**Surface energy, work function and mean nearest-neighbour distance of films with (11-20) faces**

Calculated values, WC in SIESTA: surface energy, work function and mean nearest-neighbour distance for 14 films with (11-20) faces, one row per crystal.

| crystal | crystal structure | film | surface energy (J/m²) | work function (eV) | mean nearest-neighbour distance (Å) |
|---|---|---|---|---|---|
| Si2GeC(11-20) | P3m1 | 8.5 Å | 0.44 | 4.31 | 2.02 |
| ZnSnTeC(11-20) | R3m | 5.7 Å | 0.46 | 4.47 | 2.11 |
| Bi(11-20) | R-3m | 11.5 Å | 0.47 | 4.14 | 3.00 |
| GaInBi2(11-20) | R-3m | 6.4 Å | 0.51 | 3.95 | 2.91 |
| Sn2SbCl(11-20) | R-3m | 6.7 Å | 0.55 | 4.15 | 2.95 |
| CuBi(11-20) | NiAs type | 8.8 Å | 0.82 | 4.17 | 2.64 |
| BaAgAs(11-20) | P6_3/mmc | 6.8 Å | 0.97 | 3.36 | 2.81 |
| MnBi(11-20) | NiAs type | 8.4 Å | 0.98 | 4.12 | 2.80 |
| LuScBiSb(11-20) | R3m | 8.6 Å | 1.13 | 3.89 | 2.91 |
| Si3C(11-20) | R3m | 6.6 Å | 1.18 | 4.71 | 2.00 |
| NiAuPdSn(11-20) | P3m1 | 4.0 Å | 1.24 | 4.56 | 2.51 |
| Al2NiAg(11-20) | R-3m | 8.4 Å | 1.53 | 4.12 | 2.50 |
| MgZn2N2(11-20) | P-3m1 | 5.0 Å | 2.15 | 4.51 | 2.05 |
| NiRu(11-20) | R-3m | 5.2 Å | 3.15 | 4.28 | 2.45 |

I get the smallest work function for BaAgAs(11-20) (3.36 eV) and the largest work function for Si3C(11-20) (4.71 eV). On the whole the work function falls as the mean nearest-neighbour distance rises, with some exceptions. I note Bi(11-20) as an exception. Against BaAgAs(11-20), it has the larger mean nearest-neighbour distance (3.00 Å against 2.81 Å), while its work function is larger (4.14 eV against 3.36 eV).